For 10 crystals of space group Aem2 that contain sulfur, we calculated formation energy, lattice parameter a and lattice parameter b with PET-OMat-S as implemented in UPET, and the results are collected below.

| crystal | formation energy (eV/atom) | a (Å) | b (Å) |
|---|---|---|---|
| MgCdHg2Te3S | −0.422 | 9.1329 | 9.0924 |
| GaAgTeS | −0.344 | 8.6259 | 8.4598 |
| LiGaTeS | −0.770 | 8.5495 | 8.4011 |
| GaAuTeS | −0.246 | 8.4588 | 8.3541 |
| In2CdS4 | −0.588 | 8.2165 | 8.1854 |
| GaCuTeS | −0.348 | 8.1097 | 8.0562 |
| ZnIn2S4 | −0.632 | 7.8802 | 7.8949 |
| CdCu2SiS4 | −0.398 | 7.6160 | 7.7787 |
| Cu2ZnSnS4 | −0.398 | 7.7628 | 7.7476 |
| LiGa2CuS4 | −0.766 | 7.7055 | 7.6308 |

On the whole, the lattice parameter a follows the lattice parameter b: a crystal with a larger lattice parameter b usually has a larger lattice parameter a. Look at CdCu2SiS4 and Cu2ZnSnS4 to see that the rule is not strict: CdCu2SiS4 has a larger lattice parameter b (7.7787 Å against 7.7476 Å), but a smaller lattice parameter a (7.6160 Å against 7.7628 Å).